**Crystals of three elements: Young's modulus, band gap and elastic constant C33**

The following table contains calculated values of the Young's modulus, band gap and elastic constant C33 for 12 crystals of three elements. The calculations were carried out in VASP with r2SCAN.

| crystal | Young's modulus (GPa) | band gap (eV) | C33 (GPa) |
|---|---|---|---|
| Al10WMo (P312) | 257.90 | 0.000 | 308.2 |
| Mg3ZnO4 (P4/mmm) | 291.59 | 3.360 | 303.9 |
| GeSnS2 (P4/mmm) | 89.28 | 0.000 | 156.8 |
| Hf3AlC2 (P6_3/mmc) | 314.23 | 0.000 | 306.0 |
| MgPbP2 (I-42d) | 65.72 | 0.751 | 77.1 |
| In3As2P (I-4m2) | 79.01 | 0.371 | 87.5 |
| ScAlO3 (R3c) | 279.09 | 5.228 | 260.2 |
| PbSb2O6 (P-31m) | 126.44 | 2.536 | 108.3 |
| Al2GaP3 (I-4m2) | 130.82 | 1.908 | 138.6 |
| Mg4GeSn (P4/mmm) | 97.75 | 0.192 | 104.5 |
| Ta2NbP3 (P-3m1) | 235.82 | 0.000 | 254.4 |
| Mg4AsBr5 (P-62m) | 27.24 | 2.402 | 72.2 |

As a rule, the crystals with the higher elastic constant C33 are also those with the higher Young's modulus. An exception is found in Al10WMo and Mg3ZnO4: Al10WMo has the higher elastic constant C33 of the two (308.2 GPa against 303.9 GPa), yet its Young's modulus is lower than that of Mg3ZnO4 (257.90 GPa against 291.59 GPa). Of the crystals listed, Al10WMo has the highest elastic constant C33, at 308.2 GPa, and Mg4AsBr5 the lowest, at 72.2 GPa. The 4 crystals that contain aluminium have a mean elastic constant C33 of 253.2 GPa, the others one of 145.6 GPa.